This table covers 13 crystals of space group P-3m1. For each, the elastic constant C11, bulk modulus, elastic constant C13 and volume per atom were computed with MACE-MPA-0. MACE 0.3.16 was used.

| crystal | C11 (GPa) | bulk modulus (GPa) | C13 (GPa) | volume per atom (Å³) |
|---|---|---|---|---|
| Sn3SeS2 | 78.4 | 53.20 | 46 | 26.0 |
| Ba3HfTi2O9 | 300.9 | 163.49 | 92 | 13.7 |
| TiNb2N3 | 470.3 | 299.15 | 258 | 10.4 |
| MgCu2SiO4 | 197.2 | 136.53 | 99 | 10.9 |
| AuRhSn2 | 124.2 | 100.36 | 71 | 21.3 |
| ScNiAu2O4 | 154.0 | 114.80 | 79 | 13.2 |
| In2Ni3Au | 216.5 | 135.07 | 80 | 15.1 |
| Ti8Al2C3N3 | 403.0 | 189.20 | 95 | 11.7 |
| NaLiFe4O6 | 228.5 | 130.37 | 77 | 10.7 |
| Zr2CN4 | 196.4 | 126.47 | 83 | 12.8 |
| MnCdTe2 | 64.3 | 48.24 | 38 | 27.1 |
| TiNb2CN2 | 462.7 | 296.56 | 219 | 10.6 |
| Sc5GaN6 | 406.1 | 198.88 | 84 | 11.2 |

In most cases, a higher bulk modulus goes with a higher elastic constant C11. Exceptions may occur. Against this tendency, the elastic constant C11 of MgCu2SiO4 (197.2 GPa) is lower than that of NaLiFe4O6 (228.5 GPa), although MgCu2SiO4 has a higher bulk modulus (136.53 GPa against 130.37 GPa). If only the 4 crystals that contain titanium are taken, the mean elastic constant C11 is 409.2 GPa. For the others, the mean is 185.1 GPa.